Computed ionisation energy and band gap across single layers

For this table we calculated the ionisation energy and band gap of 13 single layers, using LDA as implemented in VASP 6.6.1. We started from structures that had been relaxed with r2SCAN.

| crystal | ionisation energy (eV) | band gap (eV) |
|---|---|---|
| CdMoTeO6 | 8.325 | 3.251 |
| CuF2 | 7.783 | 0.427 |
| Ga2SeS | 6.127 | 1.943 |
| Hf2Se3S | 5.877 | 0.583 |
| Ga4TeSeS2 | 5.876 | 1.684 |
| Ga2TeS | 5.730 | 1.554 |
| GaIn5Te6 | 5.575 | 1.254 |
| BiSbTe2S | 5.480 | 0.722 |
| Bi2Sb2Te4SeS | 5.424 | 0.636 |
| BiSbTe2Se | 5.420 | 0.607 |
| MoTeSe | 5.323 | 1.228 |
| WTeSe | 5.133 | 1.262 |
| WTe2 | 5.030 | 1.011 |

We see no clear connection between band gap and ionisation energy across these crystals. Of all entries, CuF2 has the smallest band gap and CdMoTeO6 the largest, at 0.427 eV and 3.251 eV respectively. The 3 crystals that contain antimony have a mean band gap of 0.655 eV. The others average 1.420 eV.